The minimum direct gap, electron affinity and mean nearest-neighbour distance of films with (001) faces from calculation

All values in the table were calculated with r2SCAN in the unnamed plane-wave code and give the minimum direct gap, electron affinity and mean nearest-neighbour distance of 13 films with (001) faces.

| crystal | crystal structure | film | minimum direct gap (eV) | electron affinity (eV) | mean nearest-neighbour distance (Å) |
|---|---|---|---|---|---|
| GeO2(001) | P4_12_12 | 18.0 Å | 2.79 | 5.6 | 1.73 |
| HfTe2(001) | Fd-3m | 11.3 Å | 0.30 | 5.0 | 2.82 |
| LaBiO4(001) | C2/c | 6.2 Å | 1.35 | 4.4 | 2.13 |
| LiCu4As3S4(001) | – | 11 Å, Li at the surface | 0.23 | 4.2 | 2.23 |
| MgTe(001) | rock salt | 17.9 Å | 1.33 | 4.1 | 2.90 |
| TiO2(001) | Pnma | 13.6 Å | 3.17 | 3.8 | 1.83 |
| SiO2(001) | rutile | 9.4 Å | 3.36 | 3.7 | 1.71 |
| GeN2(001) | Pa-3 | 11.7 Å | 2.11 | 3.6 | 1.63 |
| PbS(001) | rock salt | 9.0 Å | 1.28 | 3.3 | 2.88 |
| MgSiO3(001) | C2/m | 5.6 Å | 3.60 | 3.1 | 1.68 |
| Mg5Zn2O7(001) | C2/m | 13.2 Å | 3.24 | 2.1 | 2.04 |
| ZrO2(001) | Pnma | 19.4 Å | 4.40 | 2.1 | 2.00 |
| BaO2(001) | I4/mmm | 13.7 Å | 2.78 | 1.8 | 1.88 |

- In the table, the largest mean nearest-neighbour distance belongs to MgTe(001) (2.90 Å) and the smallest mean nearest-neighbour distance to GeN2(001) (1.63 Å).
- Crystals with a larger mean nearest-neighbour distance tend to have a smaller minimum direct gap.
- One exception is ZrO2(001), whose mean nearest-neighbour distance (2.00 Å) is larger than that of GeN2(001) (1.63 Å) while its minimum direct gap (4.40 eV) is larger than that of GeN2(001) (2.11 eV).